# Lattice parameter a and formation energy for a set of crystals of space group P6_3mc that contain carbon

Given below are lattice parameter a and formation energy of 10 crystals of space group P6_3mc that contain carbon, as calculated with PBE+D3(BJ) using VASP 6.6.1.

```
crystal   a (Å)  formation energy (eV/atom)
GePb2C   4.0863                       1.052
NbBiC2   3.4614                       0.836
TaSbC2   3.3746                       0.680
VBiC2    3.3490                       0.922
GeC      3.2306                       0.338
GePbC2   3.4959                       1.072
TaBiC2   3.4466                       0.786
SiC      3.0720                      -0.320
SiPbC2   3.3905                       0.846
NbSbC2   3.3734                       0.727
```

Where the lattice parameter a is larger, the formation energy is usually higher as well. Compare TaBiC2 (lattice parameter a 3.4466 Å, formation energy 0.786 eV/atom) with VBiC2 (lattice parameter a 3.3490 Å, formation energy 0.922 eV/atom). TaBiC2 has the larger lattice parameter a, yet the lower formation energy.